Table of change in volume per atom, maximum gap near the Fermi level and distance to the site's neighbours, point defects in crystals that contain antimony

The table lists the change in volume per atom, maximum gap near the Fermi level and distance to the site's neighbours of 15 point defects in crystals that contain antimony, calculated with r2SCAN in VASP 6.6.1.

```
crystal      crystal structure                      defect  change in volume (%)  max. gap near the Fermi level (eV)  mean distance to neighbours (Å)
FeSbO4                    Cmmm  Cl-doped, cell of 24 atoms                  6.68                                1.14                           2.3844
Na3SbO4                   P2/c                     12.5% N                  2.26                                1.42                           2.0218
GaIn3SbP3                  R3m  Sn-doped, cell of 32 atoms                  2.06                                0.23                           2.6640
RhSbS                    P2_13                    12.5% Cl                  1.37                                0.87                           2.5853
CsSbP2O8                   P-3                     4.17% N                  0.97                                2.64                           1.5820
Na3Sb                 P6_3/mmc  Sn-doped, cell of 24 atoms                  0.85                                0.59                           3.3132
Al7GaSb4As4                 Cm                    7.14% Cd                  0.79                                0.53                           2.6974
AlGa2SbAs2                  Cm                    8.33% Ge                  0.05                                0.92                           2.4333
Al2GaIn2Sb5               Imm2                      10% Sn                  0.01                                0.70                           2.6603
Al4SbP3                     Cm  Ga-doped, cell of 32 atoms                 -0.08                                0.99                           2.4332
Sb2O5                     C2/c  Ti-doped, cell of 28 atoms                 -0.23                                1.81                           1.9974
Al3InSb2AsP               Pmm2   S-doped, cell of 32 atoms                 -0.33                                0.68                           2.5253
Li2TaSbO6                   R3  Ti-doped, cell of 40 atoms                 -0.50                                3.47                           1.9766
Sc2Ni2BiSb                 R3m                    14.3% Se                 -0.74                                0.29                           2.6061
AlSb               zinc blende   P-doped, cell of 32 atoms                 -2.26                                1.43                           2.4352
```

In most cases, the distance to the site's neighbours is smaller where the maximum gap near the Fermi level is larger. Sn-doped Na3Sb runs against this: its maximum gap near the Fermi level is larger than that of Sn-doped GaIn3SbP3 (0.59 eV against 0.23 eV), yet its distance to the site's neighbours is larger (3.3132 Å against 2.6640 Å). Ti-doped Li2TaSbO6 has the largest maximum gap near the Fermi level in the table (3.47 eV), and Sn-doped GaIn3SbP3 has the smallest maximum gap near the Fermi level (0.23 eV). The 5 crystals that contain oxygen have a mean maximum gap near the Fermi level of 2.10 eV, the others one of 0.72 eV.